Comparing density and volume per atom in crystals of space group Cmcm

The table below collects the density and volume per atom for 9 crystals of space group Cmcm, computed with MACE-MPA-0+D3(BJ) in MACE. The mean atomic mass column isn't a calculated result, since it simply follows from the formula.

```json
[
  {"crystal": "NaBF4", "density (g/cm³)": 2.5, "mean atomic mass (u)": 18, "volume per atom (Å³)": 12.132},
  {"crystal": "MgTi2O5", "density (g/cm³)": 3.6, "mean atomic mass (u)": 25, "volume per atom (Å³)": 11.479},
  {"crystal": "Ca3Mn2O7", "density (g/cm³)": 4.2, "mean atomic mass (u)": 29, "volume per atom (Å³)": 11.403},
  {"crystal": "MgGeO3", "density (g/cm³)": 5.2, "mean atomic mass (u)": 29, "volume per atom (Å³)": 9.199},
  {"crystal": "AgH2ClO", "density (g/cm³)": 3.9, "mean atomic mass (u)": 32, "volume per atom (Å³)": 13.796},
  {"crystal": "ZnSn2O5", "density (g/cm³)": 6.0, "mean atomic mass (u)": 48, "volume per atom (Å³)": 13.302},
  {"crystal": "SrHfO3", "density (g/cm³)": 7.6, "mean atomic mass (u)": 63, "volume per atom (Å³)": 13.689},
  {"crystal": "SnS", "density (g/cm³)": 5.3, "mean atomic mass (u)": 75, "volume per atom (Å³)": 23.741},
  {"crystal": "CsAuO", "density (g/cm³)": 6.2, "mean atomic mass (u)": 115, "volume per atom (Å³)": 30.788}
]
```

As a rough rule in this table, a higher mean atomic mass goes along with a larger volume per atom, with some exceptions. Take MgGeO3 and NaBF4, though. The mean atomic mass of MgGeO3 is higher, 29 u to 18 u, but its volume per atom, at 9.199 Å³, is smaller than the 12.132 Å³ of NaBF4. Of all the crystals here, CsAuO gives the largest volume per atom, 30.788 Å³, and MgGeO3 the smallest volume per atom, 9.199 Å³.